## Maximum zone-centre phonon frequency without LO shift, longitudinal speed of sound and volume per atom: values for crystals that contain aluminium

Calculations with SevenNet-l3i5 in SevenNet supplied the maximum zone-centre phonon frequency without LO shift, longitudinal speed of sound and volume per atom shown below for 7 crystals that contain aluminium.

```
crystal      structure  max. phonon at Γ, no LO shift (cm⁻¹)  longitudinal speed of sound (km/s)  volume per atom (Å³)
Al2SbAs           P3m1                                   315                               4.697                 26.95
Al5InSb2As4       Pmm2                                   345                               4.680                 26.78
AlSb3As4          Pmm2                                   270                               3.213                 25.27
TiTaAl4           Amm2                                   347                               5.562                 16.14
Ta5Al2C3          R-3m                                   626                               4.993                 13.86
Zn6Al3GaO12         Cm                                   735                               6.775                 11.07
ScAlO3              R3                                   677                               8.637                 10.64
```

On the whole, the maximum zone-centre phonon frequency without LO shift is lower where the volume per atom is larger. One exception is Al2SbAs: its volume per atom of 26.95 Å³ is larger than the 25.27 Å³ of AlSb3As4, but its maximum zone-centre phonon frequency without LO shift, 315 cm⁻¹, is higher than that of AlSb3As4, 270 cm⁻¹.

At one end of the range stands Al2SbAs, with a volume per atom of 26.95 Å³. At the other stands ScAlO3, with 10.64 Å³. Averaged over the 3 crystals that contain antimony, the volume per atom is 26.33 Å³. The remaining crystals average 12.93 Å³.